## Calculated minimum direct gaps of crystals that contain chlorine

Below are 11 crystals that contain chlorine. Their minimum direct gaps were calculated with HSE03. The program was VASP. Before these calculations, all structures were relaxed with PBEsol. The column with the mean atomic mass needs no calculation. The formula determines it.

| crystal | minimum direct gap (eV) | mean atomic mass (u) |
|---|---|---|
| YCl3 (P6_3/m) | 5.1 | 48.8 |
| SrHCl (P6_3/mmc) | 4.6 | 41.4 |
| ScCl3 (P6_3/m) | 4.3 | 37.8 |
| Rb2SnCl6 (Fm-3m) | 3.6 | 55.8 |
| K2CuAsCl6 (Fm-3m) | 2.6 | 42.9 |
| CdSnPbCl6 (P312) | 2.5 | 72.3 |
| Cu4I3Cl (Cm) | 2.1 | 83.8 |
| Cs4NbGaCl12 (R-3m) | 1.6 | 62.2 |
| Cu2AuCl3 (P3m1) | 1.2 | 71.7 |
| Cs2GaAuCl6 (Fm-3m) | 0.3 | 74.5 |
| K2GaAuCl6 (Fm-3m) | 0.2 | 55.8 |

The largest minimum direct gap in the table belongs to YCl3, at 5.1 eV. The smallest belongs to K2GaAuCl6, at 0.2 eV. Crystals with a larger minimum direct gap mostly have a lower mean atomic mass. An exception is Cu4I3Cl. Its minimum direct gap of 2.1 eV is larger than the 0.2 eV of K2GaAuCl6. Its mean atomic mass of 83.8 u is higher than the 55.8 u of K2GaAuCl6. Compare YCl3 with ScCl3. The minimum direct gap is 5.1 eV for YCl3 and 4.3 eV for ScCl3. YCl3 thus has the larger minimum direct gap. Its mean atomic mass is nevertheless higher, with 48.8 u versus 37.8 u. This is another exception. Group the crystals by whether they contain gold. There are 3 that do, with a mean minimum direct gap of 0.6 eV. The others have a mean minimum direct gap of 3.3 eV.